# Calculated values of maximum atomic spin moment and band gap, single layers

Values of maximum atomic spin moment and band gap were calculated for 10 single layers using HSE06 in the unnamed code and are tabulated here. All structures had previously been relaxed with rVV10.

| crystal | max. spin moment of an atom (μB) | band gap (eV) |
|---|---|---|
| CrSe2 | 2.9 | 0.0 |
| TiVP2Te6 | 2.5 | 0.0 |
| VNi3Te8 | 1.9 | 0.0 |
| CrGa2S4 | 3.5 | 0.0 |
| CrTe2 | 3.2 | 0.0 |
| MnFeH4O4 | 4.3 | 1.7 |
| MnCrAl2Cl4O4 | 3.4 | 1.9 |
| MnCl3 | 3.7 | 2.0 |
| TiGaCl6 | 0.8 | 2.2 |
| CoCl2 | 2.7 | 4.2 |

At 4.3 μB, the maximum atomic spin moment of MnFeH4O4 is the largest in the set. The maximum atomic spin moment of TiGaCl6, 0.8 μB, is the smallest. In this set, the band gap does not follow the maximum atomic spin moment in any clear way. The 3 crystals that contain manganese have a mean maximum atomic spin moment of 3.8 μB, against 2.5 μB for the others.